Below are calculated values for 11 point defects in crystals that contain bromine. The table gives the maximum atomic spin moment and maximum gap near the Fermi level, computed with r2SCAN+D3(BJ) in VASP 6.6.1.

| crystal | crystal structure | defect | max. spin moment of an atom (μB) | max. gap near the Fermi level (eV) |
|---|---|---|---|---|
| NbBr4 | C2/m | 12.5% Te | 0.4 | 0.420 |
| NaBiAsBr | R3m | Br vacancy, cell of 27 atoms | 0.1 | 0.519 |
| BrF3 | Cmc2_1 | 25% Te | 0.5 | 1.177 |
| BiSBr | Pnma | Se-doped, cell of 24 atoms | 0.5 | 1.243 |
| InBrO | Pmmn | 12.5% S | 0.5 | 1.319 |
| BiBr3 | C2/m | Si-doped, cell of 32 atoms | 0.3 | 1.474 |
| SbBr3 | R-3 | Sn-doped, cell of 32 atoms | 0.3 | 1.715 |
| Bi2BrClO2 | P4mm | Pb-doped, cell of 24 atoms | 0.2 | 2.222 |
| H6C6Br3N | P2_1/m | S-doped, cell of 32 atoms | 0.4 | 2.410 |
| Te6Br2O11 | Cmcm | Al-doped, cell of 38 atoms | 0.1 | 2.924 |
| BeBr2 | Ibam | 12.5% Se | 0.5 | 3.980 |

At the top of the range in maximum gap near the Fermi level is BeBr2 with 12.5% Se, with 3.980 eV. At the bottom is NbBr4 with 12.5% Te, with 0.420 eV. The maximum gap near the Fermi level does not follow the maximum atomic spin moment in any clear way here.